Density and mean nearest-neighbour distance for a set of crystals of space group C2 that contain silicon

The table below gives calculated values of the density and mean nearest-neighbour distance for 17 crystals of space group C2 that contain silicon. All calculations used r2SCAN as implemented in VASP 6.6.1.

| crystal | density (g/cm³) | mean nearest-neighbour distance (Å) |
|---|---|---|
| Ta3Si2Ge4 | 10.6 | 2.605 |
| HfWSi2Ge2 | 10.0 | 2.559 |
| Ta2Mo8Si3Ge3 | 9.9 | 2.535 |
| Ta3Si4Ge2 | 9.9 | 2.581 |
| Zr2Hf3Ti2Si5 | 7.5 | 2.723 |
| Hf3Si3N8 | 7.5 | 1.793 |
| Hf3Si3As8 | 6.5 | 2.448 |
| NiSi | 6.5 | 2.352 |
| LaLuSi2O7 | 5.4 | 1.747 |
| Hf3Si3P8 | 5.1 | 2.336 |
| Si3Ge5Sn2 | 4.8 | 2.450 |
| Ti4Si7Ge | 4.5 | 2.532 |
| YSc2AlSi4O14 | 3.6 | 1.704 |
| SiC3 | 3.5 | 1.671 |
| ScAlSi2O7 | 3.5 | 1.690 |
| Si11Ge | 2.6 | 2.357 |
| Si11C | 2.5 | 2.168 |

Crystals with a higher density tend to have a larger mean nearest-neighbour distance as well. Exceptions do occur. Hf3Si3N8 has a higher density than Ti4Si7Ge (7.5 g/cm³ against 4.5 g/cm³), yet its mean nearest-neighbour distance is smaller (1.793 Å against 2.532 Å). Nor does the tendency hold for LaLuSi2O7 and Si11Ge. Here the density of LaLuSi2O7, 5.4 g/cm³, is higher than the 2.6 g/cm³ of Si11Ge, but the corresponding mean nearest-neighbour distance values are 1.747 Å and 2.357 Å, so the mean nearest-neighbour distance of LaLuSi2O7 is smaller.